# Table of maximum atomic spin moment, density of states near the Fermi level and substitution energy for germanium-doped crystals that contain cobalt

Below are 7 germanium-doped crystals that contain cobalt with their maximum atomic spin moment, density of states near the Fermi level and substitution energy, all computed with PBEsol using the unnamed code.

| crystal | crystal structure | defect | max. spin moment of an atom (μB) | DOS within 0.4 eV of the Fermi level (states/eV per atom) | substitution energy (eV) |
|---|---|---|---|---|---|
| GaFeCo2 | Heusler | Ge-doped, cell of 32 atoms | 2.78 | 0.53 | 0.0 |
| Fe8Co3Ni | Pm-3m | Ge-doped, cell of 24 atoms | 2.68 | 0.89 | −1.5 |
| Co | hcp | Ge-doped, cell of 36 atoms | 1.66 | 1.00 | −0.6 |
| NbAlCo2 | Heusler | Ge-doped, cell of 32 atoms | 1.06 | 0.56 | 0.6 |
| TiAlCo2 | Heusler | Ge-doped, cell of 32 atoms | 0.68 | 0.57 | 0.2 |
| CoPdSi | P-62m | Ge-doped, cell of 27 atoms | 0.49 | 0.81 | 0.9 |
| Co3RuSi4 | R3 | Ge-doped, cell of 32 atoms | 0.28 | 0.52 | 0.9 |

A larger maximum atomic spin moment generally goes with a lower substitution energy here, though not in every case. An exception: Ge-doped GaFeCo2 has a larger maximum atomic spin moment than Ge-doped Fe8Co3Ni (2.78 μB against 2.68 μB), yet its substitution energy is higher (0.0 eV against −1.5 eV). Only neutral defects are considered, and the atoms removed or added are exchanged with the pure elements.